**Crystals that contain indium: minimum optical phonon frequency, bulk modulus and maximum zone-centre phonon frequency without LO shift**

This table holds 9 crystals that contain indium. Each row gives the minimum optical phonon frequency, bulk modulus and maximum zone-centre phonon frequency without LO shift, calculated with PBEsol+D3 in SIESTA 5.4.2.

\begin{tabular}{lrrrr}
\hline
crystal & structure & min. optical phonon at Γ (cm⁻¹) & bulk modulus (GPa) & max. phonon at Γ, no LO shift (cm⁻¹) \\
\hline
GaIn3Te4 & P3m1 & 17 & 23.5 & 249 \\
In2TeSe & P6\_3mc & 20 & 31.9 & 223 \\
In2HgS4 & I-4 & 59 & 38.9 & 332 \\
GaIn2Sb3 & I-4m2 & 35 & 48.3 & 208 \\
MgGaInSe4 & R3m & 19 & 50.3 & 322 \\
InBiTeSe2 & R3m & 55 & 54.2 & 177 \\
AlInBiP & P3m1 & 33 & 54.2 & 410 \\
LiInS2 & R-3m & 157 & 58.2 & 337 \\
ZnIn2SnO6 & R3 & 122 & 161.2 & 608 \\
\hline
\end{tabular}

The bulk modulus of ZnIn2SnO6 is 161.2 GPa. This is the highest value here. The lowest value belongs to GaIn3Te4, at 23.5 GPa. The table shows a trend. The minimum optical phonon frequency is usually higher in crystals whose bulk modulus is higher. An exception is AlInBiP against In2HgS4: AlInBiP has the higher bulk modulus of the two (54.2 GPa against 38.9 GPa), yet its minimum optical phonon frequency of 33 cm⁻¹ is lower than that of In2HgS4 (59 cm⁻¹).